# Calculated Fermi velocity and density of states near the Fermi level for crystals that contain silicon

The table lists the Fermi velocity and density of states near the Fermi level of 11 crystals that contain silicon, calculated with LDA in GPAW. Crystal structures come from a prior relaxation with r2SCAN. The column for mean atomic mass is derived from the formula alone.

| crystal | mean atomic mass (u) | mean Fermi velocity (×10⁵ m/s) | DOS within 0.2 eV of the Fermi level (states/eV per atom) |
|---|---|---|---|
| HfSi2 (P6/mmm) | 78.2 | 7.57 | 0.523 |
| NiPdSi2 (Pmm2) | 55.3 | 6.11 | 0.289 |
| NiIrSiGe (Pmm2) | 87.9 | 5.50 | 0.296 |
| LaNi2Si (R-3m) | 71.1 | 4.20 | 0.719 |
| HfWSiC (R3m) | 100.6 | 3.54 | 0.311 |
| NbMoSiC (R3m) | 57.2 | 3.45 | 0.868 |
| WSiC2 (R3m) | 59.0 | 3.43 | 0.398 |
| HfMoSiC (R3m) | 78.6 | 3.35 | 0.362 |
| Hf2SiC (Imm2) | 99.3 | 3.29 | 0.737 |
| ZrWSiC (R3m) | 78.8 | 3.19 | 0.321 |
| ZrMoSiC (R3m) | 56.8 | 2.88 | 0.367 |

- The highest density of states near the Fermi level belongs to NbMoSiC, the lowest to NiPdSi2.
- The density of states near the Fermi level does not follow the Fermi velocity in any clear way here.
- For HfMoSiC and Hf2SiC, the Fermi velocity is close (3.35 ×10⁵ m/s, 3.29 ×10⁵ m/s), while the density of states near the Fermi level is not (0.362 states/eV per atom, 0.737 states/eV per atom).